Tblite calculations with GFN1-xTB give the elastic constant C44, elastic constant C12, Young's modulus and elastic constant C11 listed here for 6 crystals that contain gold.

```
crystal   structure  C44 (GPa)  C12 (GPa)  Young's modulus (GPa)  C11 (GPa)
Nb7Au         Im-3m       82.5        108                  130.1        153
Cu3AuCl4     I4/mmm       11.3         74                   42.8        109
Zr2AuSe4     spinel       22.5         68                   44.8         87
Cu5AuCl6         R3        8.6         49                   27.6         68
Ag3AuCl4      P-43m        7.5         41                   15.6         48
Ag5AuCl6         R3        5.2         38                   15.6         48
```

Crystals with a higher elastic constant C44 mostly have a higher Young's modulus as well.